# Substitution energy and change in volume per atom of point defects in crystals that contain ruthenium

We calculated the substitution energy and change in volume per atom of 13 point defects in crystals that contain ruthenium with PET-OMAD-S. The calculations used UPET. The table gives the results.

| crystal | crystal structure | defect | substitution energy (eV) | change in volume (%) |
|---|---|---|---|---|
| Al4Ni2AgRu | P4/mmm | Cu-doped, cell of 32 atoms | -0.63 | -1.41 |
| RuBiO3 | R3c | Sn-doped, cell of 30 atoms | -0.32 | -1.21 |
| CaRu4Sn6 | I-42m | Ga-doped, cell of 33 atoms | 0.29 | -0.80 |
| Ru | hcp | Be-doped, cell of 36 atoms | 0.31 | -0.65 |
| Ta2RuW | P4/mmm | Ti-doped, cell of 32 atoms | -0.28 | -0.43 |
| AlRu | CsCl type | Ge-doped, cell of 32 atoms | 0.24 | -0.01 |
| NiRuGe2 | Pmn2_1 | Ir-doped, cell of 32 atoms | -0.02 | 0.26 |
| RuO2 | P4_2/mnm | Ir-doped, cell of 24 atoms | 0.65 | 0.28 |
| Pt3Ru2 | R-3m | Au-doped, cell of 35 atoms | 0.33 | 0.36 |
| IrRu | R-3m | Ag-doped, cell of 32 atoms | 1.34 | 0.60 |
| TiAl5Ru6 | Cmmm | In-doped, cell of 36 atoms | 1.85 | 1.37 |
| TaNb2Ru2W | P4mm | Bi-doped, cell of 24 atoms | 2.86 | 1.43 |
| RuSi | CsCl type | Sn-doped, cell of 32 atoms | 2.11 | 2.19 |

The highest substitution energy in the table belongs to Bi-doped TaNb2Ru2W (2.86 eV). The lowest substitution energy belongs to Cu-doped Al4Ni2AgRu (-0.63 eV). Change in volume per atom and substitution energy mostly rise together. A larger change in volume per atom usually comes with a higher substitution energy. Ir-doped NiRuGe2 and Be-doped Ru go against this trend. The change in volume per atom of Ir-doped NiRuGe2 is larger (0.26 % against -0.65 %). Yet its substitution energy is lower: -0.02 eV against 0.31 eV.

Defect energies are for neutral defects, with atoms exchanged with the pure elements.